The following data cover 12 crystals of space group P4/mmm that contain nitrogen. Their density, mean nearest-neighbour distance and formation energy were calculated with r2SCAN, using the unnamed plane-wave code. The mean atomic mass is not a calculated result but follows from the formula.

| crystal | density (g/cm³) | mean nearest-neighbour distance (Å) | mean atomic mass (u) | formation energy (eV/atom) |
|---|---|---|---|---|
| Li5ZrAs2N | 3.51 | 2.25 | 32.2 | -0.867 |
| Sr6CSN2 | 3.98 | 2.69 | 59.8 | -0.487 |
| Li5HfAs2N | 4.66 | 2.24 | 41.9 | -0.867 |
| ZrNbV2N4 | 6.77 | 2.15 | 42.8 | -1.351 |
| Cd3BN3 | 6.90 | 1.89 | 55.7 | 0.062 |
| TiNbN2 | 6.90 | 2.16 | 42.2 | -1.527 |
| V2Ni2N | 7.11 | 2.04 | 46.7 | -0.411 |
| Ni2Cu2N | 8.14 | 2.02 | 51.7 | 0.210 |
| Zr3HfN4 | 8.83 | 2.27 | 63.5 | -1.925 |
| Mn6NiPtN2 | 9.97 | 2.00 | 61.1 | 0.105 |
| Mn6NiIrN2 | 9.98 | 2.00 | 60.9 | 0.125 |
| ZrHfN2 | 10.46 | 2.28 | 74.4 | -1.908 |

Where the density is higher, the mean atomic mass is generally higher too. Compare TiNbN2 with Sr6CSN2: the density is 6.90 g/cm³ for TiNbN2 and 3.98 g/cm³ for Sr6CSN2, so higher for TiNbN2, whereas the mean atomic mass of TiNbN2, 42.2 u, is lower than that of Sr6CSN2, 59.8 u. The atoms of Sr6CSN2 are heavier than those of TiNbN2, yet Sr6CSN2 is less dense. The explanation is the volume per atom, 24.951 Å³ for Sr6CSN2 against 10.159 Å³ for TiNbN2, since density is the mean atomic mass divided by that volume. The comparison of Mn6NiIrN2 with Zr3HfN4 gives a further exception. The density is 9.98 g/cm³ for Mn6NiIrN2 and 8.83 g/cm³ for Zr3HfN4, so Mn6NiIrN2 has the higher density, yet its mean atomic mass of 60.9 u is lower than the value of 63.5 u for Zr3HfN4. With a volume per atom of 11.943 Å³ against 10.121 Å³ for Mn6NiIrN2, Zr3HfN4 ends up the less dense of the pair despite its heavier atoms. Because density is mean atomic mass divided by volume per atom, the extra room accounts for this entirely. Averaged over the 4 crystals that contain nickel, the density is 8.80 g/cm³. For the others the mean is 6.50 g/cm³. The density ranges from 3.51 g/cm³ for Li5ZrAs2N to 10.46 g/cm³ for ZrHfN2.